### Bulk modulus and lattice parameter a of crystals of space group F-43m that contain nitrogen

For 6 crystals of space group F-43m that contain nitrogen, the table gives bulk modulus and lattice parameter a as calculated with SevenNet-0+D3(BJ) in SevenNet 0.13.0.

| crystal | bulk modulus (GPa) | a (Å) |
|---|---|---|
| Hf5SiN8 | 229 | 8.806 |
| Ti5SiN8 | 243 | 8.319 |
| SiGe5N8 | 260 | 8.175 |
| ZrSi5N8 | 308 | 8.033 |
| Si5SnN8 | 307 | 8.031 |
| HfSi5N8 | 318 | 8.004 |

The lattice parameter a and the bulk modulus tend to move in opposite directions: a crystal whose lattice parameter a is larger usually has a lower bulk modulus. Compare ZrSi5N8 with Si5SnN8: ZrSi5N8 has the larger lattice parameter a, 8.033 Å against 8.031 Å, and still its bulk modulus (308 GPa) is higher than that of Si5SnN8 (307 GPa). The bulk modulus is highest for HfSi5N8 (318 GPa) and lowest for Hf5SiN8 (229 GPa).